In this table, 12 point defects in crystals that contain aluminium appear with their change in volume per atom and distance to the site's neighbours. None of the numbers were measured. All were calculated with PET-OMAD-S in UPET 0.3.1.

| crystal | crystal structure | defect | change in volume (%) | mean distance to neighbours (Å) |
|---|---|---|---|---|
| ZrTaAlC | P-3m1 | 12.5% Pb | 1.24 | 3.094 |
| HfNb3Al2C2 | P3m1 | 12.5% Ga | -0.16 | 3.014 |
| AlGaBi2 | P3m1 | 11.1% Si, +2% biaxial strain in the (0001) plane | -0.08 | 2.751 |
| TiAlCu | P3m1 | 11.1% Zn | 0.77 | 2.731 |
| KAlTe2 | I4/mcm | Ge-doped, −2% biaxial strain in the (001) plane, cell of 32 atoms | -0.06 | 2.680 |
| TiNbAl2Ru4 | R-3m | Sn-doped, cell of 32 atoms | 0.26 | 2.649 |
| TiAlRu2 | Heusler | Li-doped, cell of 32 atoms | 0.20 | 2.641 |
| Al4AsP3 | Pm | Se-doped, cell of 32 atoms | 0.64 | 2.530 |
| Al4In4Sb3As5 | Cm | 12.5% Si | -0.43 | 2.477 |
| Al3Cu2 | P-3m1 | Si-doped, cell of 30 atoms | -0.11 | 2.454 |
| AlGa2As3 | C222 | Si-doped, cell of 24 atoms | 0.18 | 2.400 |
| AlGa4P2N3 | R3m | C-doped, cell of 30 atoms | -0.05 | 1.997 |

As far as this table goes, change in volume per atom does not follow distance to the site's neighbours in any clear way. Averaged over the 3 crystals that contain gallium, the distance to the site's neighbours is 2.383 Å, against 2.697 Å for the rest.